# Sheets that contain chlorine compared by band gap and ionisation energy

The table below lists the band gap and ionisation energy of 6 sheets that contain chlorine, calculated with rev-vdW-DF2 in CP2K.

```
crystal            form  band gap (eV)  ionisation energy (eV)
NbS2Cl2    single layer          1.607                    5.85
HfTiN2Cl2  single layer          1.173                    6.61
ZnCl2          4 layers          4.093                    7.97
ZnCdCl4    single layer          3.966                    8.06
Mg3Br4Cl2  single layer          4.927                    8.17
MgCl2      single layer          5.865                    8.83
```

As a rule, the ionisation energy and the band gap go up together here, though not in every case. It does not hold for HfTiN2Cl2 and NbS2Cl2. Here the crystal with the higher ionisation energy, HfTiN2Cl2 (6.61 eV against 5.85 eV), is also the one whose band gap is smaller (1.173 eV against 1.607 eV). The ionisation energy ranges from 5.85 eV for NbS2Cl2 up to 8.83 eV for MgCl2.